# Calculated effective electron mass and density, crystals that contain oxygen

8 crystals that contain oxygen, each with its effective electron mass and density. The numbers come from my SCAN calculations in GPAW 26.7.0.

| crystal | structure | electron mass (mₑ) | density (g/cm³) |
|---|---|---|---|
| KPO3 | R3m | 0.6 | 2.385 |
| SnSiO4 | F-43m | 0.5 | 2.629 |
| Ca3ZnO4 | Pm-3m | 0.2 | 4.034 |
| TiSiO4 | Cmmm | 0.9 | 4.248 |
| KNbO3 | R3m | 0.9 | 4.635 |
| AlCuO2 | P6_3/mmc | 0.7 | 5.115 |
| SiSn3O8 | R-3 | 0.2 | 7.106 |
| BaTaNO2 | P4/mmm | 0.4 | 8.775 |

In this table the effective electron mass does not follow the density in any clear way.